## A survey of minimum direct gap, volume per atom and effective electron mass in crystals that contain tin

Calculations with PBE+D3 in VASP supplied the minimum direct gap, volume per atom and effective electron mass for the 7 crystals that contain tin listed here. The mean atomic mass in the table is not a result of the calculations. It follows directly from the chemical formula. These calculations do not reveal whether each crystal can be made in practice. Some of the structures considered here are purely hypothetical.

```
crystal       structure  minimum direct gap (eV)  mean atomic mass (u)  volume per atom (Å³)  electron mass (mₑ)
SrSnO3             Pnma                     1.93                 50.87                13.577                0.40
SnS2          CdI2 type                     1.87                 60.94                23.379                0.43
MgCdSn2O6            R3                     1.77                 47.01                12.388                0.22
SnSe2              Ibam                     1.49                 92.22                33.180                0.51
Cd3Sn3Se5S         P3m1                     1.01                 93.36                31.921                0.74
Cs2Sn2Br3Cl3       P4mm                     0.54                 84.93                37.097                0.13
Cs2Sn2Br3Cl3       Pmmm                     0.51                 84.93                37.075                0.11
```

Crystals with a larger volume per atom tend, on the whole, to have a smaller minimum direct gap. One departure from the rule concerns SrSnO3 and MgCdSn2O6. Although SrSnO3 has the larger volume per atom (13.577 Å³, compared with 12.388 Å³), its minimum direct gap of 1.93 eV is larger than the 1.77 eV of MgCdSn2O6. The largest volume per atom in the table belongs to Cs2Sn2Br3Cl3 (P4mm) (37.097 Å³), the smallest to MgCdSn2O6 (12.388 Å³).